## Results for films that contain gallium: electron affinity, band gap and ionisation energy

The table lists electron affinity, band gap and ionisation energy for 8 films that contain gallium. I calculated every value with revTPSS, running VASP. Relaxation of the structures was done earlier, with r2SCAN.

```
crystal             crystal structure    film  electron affinity (eV)  band gap (eV)  ionisation energy (eV)
Al4GaSb5(010)                    Imm2  10.9 Å                   4.244            0.6                   4.801
AlGa2Sb2As(100)                  Imm2   8.6 Å                   4.139            0.6                   4.699
AlGa4Sb5(100)                    Imm2   8.7 Å                   3.954            0.7                   4.624
AlGa2In2Sb5(11-20)                R3m   9.0 Å                   3.904            0.8                   4.660
AlGa4Sb2As3(11-20)                R3m   8.3 Å                   4.005            0.9                   4.881
Al2GaAs2P(010)                   Imm2  17.8 Å                   4.293            1.0                   5.313
GaIn2SbAs2(100)                  Imm2   8.6 Å                   3.808            1.1                   4.878
MgScGaO4(11-20)                   R3m   6.6 Å                   2.433            3.4                   5.800
```

The highest ionisation energy belongs to MgScGaO4(11-20) (5.800 eV), while AlGa4Sb5(100) has the lowest (4.624 eV). Where the band gap is larger, the ionisation energy tends to be higher too. AlGa2In2Sb5(11-20) and Al4GaSb5(010) go the other way. The band gap is 0.8 eV for AlGa2In2Sb5(11-20) and 0.6 eV for Al4GaSb5(010), so larger for AlGa2In2Sb5(11-20), but the ionisation energy of AlGa2In2Sb5(11-20) is lower, 4.660 eV against 4.801 eV.